### Table of band gap and maximum instantaneous d-shell moment for crystals that contain oxygen

For 15 crystals that contain oxygen, the table gives the band gap and maximum instantaneous d-shell moment as calculated with PBEsol+DMFT in w2dynamics 1.1.5 on the bands of Quantum ESPRESSO 7.5. Relaxation of the crystal structures had been done with r2SCAN before the present calculations. The DMFT results are for the paramagnetic state at 600 K.

| crystal | band gap (eV) | max. instantaneous moment of a d shell (μB) |
|---|---|---|
| MgNiO2 (P-6m2) | 3.79 | 1.92 |
| MgCuO2 (P4/mmm) | 3.27 | 0.96 |
| MnO (rock salt) | 3.08 | 4.87 |
| NiCuO2 (I4_122) | 1.99 | 1.85 |
| LiNbO2 (P6_3/mmc) | 1.81 | 1.51 |
| TiRuO3 (R3c) | 1.66 | 1.15 |
| CaCrO2 (P4/mmm) | 1.48 | 3.84 |
| ZrVO4 (Pc) | 0.54 | 1.54 |
| Ti3VO8 (C222) | 0.40 | 1.53 |
| TiVO4 (P2_12_12_1) | 0.31 | 1.56 |
| SrRu2O6 (P-31m) | 0.00 | 1.87 |
| VGaO2 (R-3m) | 0.00 | 1.87 |
| Y5Mo2O12 (C2/m) | 0.00 | 1.57 |
| Zr5TiO6 (P-6) | 0.00 | 1.43 |
| BaNbO3 (cubic perovskite) | 0.00 | 1.49 |

No crystal here exceeds MnO in maximum instantaneous d-shell moment, and none falls below MgCuO2. Knowing the maximum instantaneous d-shell moment of a crystal here says little about its band gap. For LiNbO2 and BaNbO3, the maximum instantaneous d-shell moment is almost the same (1.51 μB and 1.49 μB), while the band gap is 1.81 eV for the first and 0.00 eV for the second.